We calculated the maximum atomic spin moment and maximum gap near the Fermi level of 13 point defects in crystals that contain aluminium with r2SCAN, using the unnamed code, and collect the values below.

| crystal | crystal structure | defect | max. spin moment of an atom (μB) | max. gap near the Fermi level (eV) |
|---|---|---|---|---|
| Al4AsP3 | Amm2 | P vacancy (site 2 of 2), cell of 31 atoms | 0.1 | 0.86 |
| Al8SbAs7 | C2 | Pb-doped, cell of 32 atoms | 0.1 | 0.81 |
| ScAlO3 | R3c | 25% Pb | 0.2 | 2.54 |
| Al4CdP4Se | R3m | Al vacancy (site 4 of 4), cell of 39 atoms | 0.2 | 0.92 |
| Zn3Al2Se6 | R3 | Sn-doped, cell of 44 atoms | 0.2 | 0.84 |
| ZnAlInO4 | R3m | Zn vacancy, cell of 48 atoms | 0.3 | 2.42 |
| MgAl2O4 | spinel | P-doped, cell of 56 atoms | 0.4 | 3.34 |
| Al4GaInN6 | Cm | Al vacancy (site 1 of 4), cell of 23 atoms | 0.5 | 1.10 |
| AlGa2N3 | Imm2 | Ti-doped, cell of 30 atoms | 0.6 | 3.19 |
| LaAlO3 | R-3c | 12.5% Ni | 1.0 | 1.89 |
| AlN | zinc blende | Mn-doped, cell of 54 atoms | 3.4 | 1.83 |
| AlCd2AgTe4 | Amm2 | 25% Fe | 3.4 | 0.36 |
| AlIn3N4 | P-43m | Fe-doped, cell of 32 atoms | 3.6 | 0.37 |

Sorting the crystals by maximum atomic spin moment gives no recognizable pattern in the maximum gap near the Fermi level. Averaged over the 4 crystals that contain oxygen, the maximum gap near the Fermi level is 2.55 eV. The remaining crystals average 1.14 eV. The maximum gap near the Fermi level is largest for P-doped MgAl2O4 at 3.34 eV and smallest for AlCd2AgTe4 with 25% Fe at 0.36 eV.